### Calculated band gaps of crystals that contain selenium

Scope: 14 crystals that contain selenium. Quantities: band gaps. Method: mBJ, run in VASP 6.6.1. Structures: relaxed in advance with r2SCAN, not with the method used for these values. The mean atomic mass is not a calculated result. It follows from the chemical formula.

| crystal | band gap (eV) | mean atomic mass (u) |
|---|---|---|
| HfSnTeSe2S (P1) | 1.1 | 102 |
| CuAg2PSe4 (I-4) | 1.1 | 78 |
| Cd4Te3Se (Cm) | 1.6 | 114 |
| SnSe2O6 (Pa-3) | 4.4 | 41 |
| Pb3Se2S (C2/m) | 1.0 | 135 |
| GeSn3Se4 (I4/mmm) | 0.0 | 93 |
| Cd4TeSe3 (P-43m) | 1.7 | 102 |
| Ga2HgSe4 (I-4) | 1.9 | 94 |
| TiHg2Se4 (I-4) | 1.0 | 109 |
| TiSn3Se2S6 (C2) | 0.9 | 63 |
| La2ScAlSe6 (P4/mmm) | 0.8 | 82 |
| Zn3Cd5Te2Se2S4 (Cm) | 1.5 | 81 |
| MgSe (NiAs type) | 3.4 | 52 |
| CdSe3C (R-3c) | 1.0 | 72 |

The mean atomic mass does not follow the band gap in any clear way here. SnSe2O6 has the largest band gap in the table, 4.4 eV, and GeSn3Se4 the smallest, 0.0 eV.